For 7 crystals of two elements, the Fermi velocity and volume per atom were calculated with TPSS, using VASP. The results are given in the following table. The column for mean atomic mass is obtained from the formula of each crystal and not from the calculations.

```
crystal  structure  mean Fermi velocity (×10⁵ m/s)  volume per atom (Å³)  mean atomic mass (u)
ZnAg        P4/mmm                            14.3                15.348                    87
NiPt2     fluorite                             2.4                15.610                   150
WAs         I4_1md                             4.1                16.175                   129
AlNi     CsCl type                             7.1                11.818                    43
ReO3     ReO3 type                             8.5                13.630                    59
NbRu     CsCl type                             3.3                15.897                    97
YRh      CsCl type                             4.9                19.834                    96
```

Of all entries, ZnAg has the highest Fermi velocity (14.3 ×10⁵ m/s) and NiPt2 the lowest (2.4 ×10⁵ m/s). In general, the mean atomic mass is lower where the Fermi velocity is higher. Compared with AlNi, ZnAg has a higher Fermi velocity, 14.3 ×10⁵ m/s against 7.1 ×10⁵ m/s. Its mean atomic mass, however, is higher: 87 u against 43 u.